The following table gathers 8 crystals of space group Pmmn, together with their mean nearest-neighbour distance, density of states near the Fermi level and formation energy as calculated at the LDA level in VASP. The mean atomic mass is included for comparison. It follows from the formula rather than from any calculation.

<table>
<tr><th>crystal</th><th>mean nearest-neighbour distance (Å)</th><th>DOS within 0.2 eV of the Fermi level (states/eV per atom)</th><th>formation energy (eV/atom)</th><th>mean atomic mass (u)</th></tr>
<tr><td>ZrTiSi2</td><td>2.59</td><td>0.393</td><td>-0.65</td><td>49</td></tr>
<tr><td>Zr2CN</td><td>2.28</td><td>0.215</td><td>-1.61</td><td>52</td></tr>
<tr><td>MgSn</td><td>3.00</td><td>0.467</td><td>-0.12</td><td>72</td></tr>
<tr><td>Cu3Sn</td><td>2.57</td><td>0.257</td><td>-0.01</td><td>77</td></tr>
<tr><td>CoRh</td><td>2.51</td><td>1.424</td><td>0.08</td><td>81</td></tr>
<tr><td>ZrHfSi2</td><td>2.69</td><td>0.402</td><td>-0.59</td><td>81</td></tr>
<tr><td>Hf2CN</td><td>2.24</td><td>0.188</td><td>-1.69</td><td>96</td></tr>
<tr><td>Ag2PdSn</td><td>2.77</td><td>0.330</td><td>-0.22</td><td>110</td></tr>
</table>

On the whole, the formation energy rises along with the density of states near the Fermi level: where the density of states near the Fermi level is higher, the formation energy is usually higher too. You can see an exception in ZrHfSi2 and Cu3Sn: ZrHfSi2 has the higher density of states near the Fermi level of the two, 0.402 states/eV per atom compared with 0.257 states/eV per atom, and still its formation energy (-0.59 eV/atom) is lower than that of Cu3Sn (-0.01 eV/atom).